For 8 titanium-doped crystals, the change in volume per atom and distance to the site's neighbours were calculated with HSEsol, using the unnamed code. The values are collected below.

```
crystal,crystal structure,defect,change in volume (%),mean distance to neighbours (Å)
CoSi2,fluorite,"Ti-doped, cell of 24 atoms",3.583,2.5103
VRu,CsCl type,"Ti-doped, cell of 32 atoms",0.743,2.5433
Al2WMo5,P-4m2,"Ti-doped, cell of 32 atoms",0.000,2.8461
Pd,fcc,"Ti-doped, cell of 27 atoms",-0.115,2.6917
TaPd3,I4/mmm,"Ti-doped, cell of 36 atoms",-0.275,2.7501
MoN,WC type,"Ti-doped, cell of 36 atoms",-0.333,2.1212
ScZr3Co8,R3m,"Ti-doped, cell of 48 atoms",-0.440,2.7745
Zr5C3N2,R-3m,"Ti-doped, cell of 30 atoms",-1.356,2.2357
```

The changes in volume per atom do not follow the distances to the site's neighbours in any clear way in these data. The distance to the site's neighbours ranges from 2.1212 Å for Ti-doped MoN up to 2.8461 Å for Ti-doped Al2WMo5.